For 10 films with (010) faces that contain oxygen, the electron affinity, ionisation energy and minimum direct gap were calculated with HSE06 in the unnamed code. The values are given below. Geometries: relaxed earlier with PBE.

| crystal | crystal structure | film | electron affinity (eV) | ionisation energy (eV) | minimum direct gap (eV) |
|---|---|---|---|---|---|
| HfSnO4(010) | Cmmm | 13.8 Å | 5.20 | 8.5 | 3.390 |
| TiO2(010) | Pbca | 13.9 Å | 5.11 | 8.9 | 3.786 |
| Sc2TaNbO8(010) | Cmmm | 10.4 Å | 4.67 | 8.1 | 3.437 |
| MgCd3O4(010) | Cm | 8.9 Å | 4.36 | 6.6 | 2.226 |
| MgZn2O3(010) | Imm2 | 14.7 Å | 3.92 | 7.1 | 3.218 |
| Mg3Zn4Cd2O9(010) | – | 15 Å, Cd at the surface | 3.76 | 6.0 | 2.305 |
| TiZnO3(010) | Pna2_1 | 7.6 Å | 3.59 | 8.1 | 4.587 |
| MgWO4(010) | P2/c | 17.3 Å | 3.23 | 8.1 | 4.873 |
| Mg2ZnO3(010) | Immm | 4.3 Å | 2.21 | 6.0 | 3.752 |
| Mg3Zn2O5(010) | Immm | 8.6 Å | 2.17 | 6.1 | 3.919 |

As a rule, the electron affinity rises with the ionisation energy in this table. An exception is TiZnO3(010): its ionisation energy is higher than that of MgCd3O4(010) (8.1 eV against 6.6 eV), yet its electron affinity is smaller (3.59 eV against 4.36 eV).